This memo covers 9 crystals of space group Pbam. Their lattice parameter a and density were calculated with SevenNet 0.13.0 using SevenNet-0, and the results are tabulated below.

```json
[
  {"crystal": "Zn2SiO4", "a (Å)": 5.00, "density (g/cm³)": 5.555},
  {"crystal": "Mg2SnO4", "a (Å)": 5.21, "density (g/cm³)": 4.763},
  {"crystal": "Cd2SnO4", "a (Å)": 5.66, "density (g/cm³)": 7.269},
  {"crystal": "Ca2PbO4", "a (Å)": 5.89, "density (g/cm³)": 5.824},
  {"crystal": "Ta2O5", "a (Å)": 5.94, "density (g/cm³)": 5.647},
  {"crystal": "PbZrO3", "a (Å)": 6.01, "density (g/cm³)": 7.710},
  {"crystal": "Sc2Pt3Si2", "a (Å)": 6.47, "density (g/cm³)": 10.630},
  {"crystal": "Ti9Se2", "a (Å)": 6.82, "density (g/cm³)": 5.335},
  {"crystal": "Na2MnCl4", "a (Å)": 6.99, "density (g/cm³)": 2.480}
]
```

Comparing lattice parameter a with density across the table shows no obvious pattern. Splitting the table, the 6 crystals that contain oxygen give a mean lattice parameter a of 5.62 Å and the others 6.76 Å. Na2MnCl4 shows the largest lattice parameter a in the table, at 6.99 Å, whilst Zn2SiO4 shows the smallest, at 5.00 Å.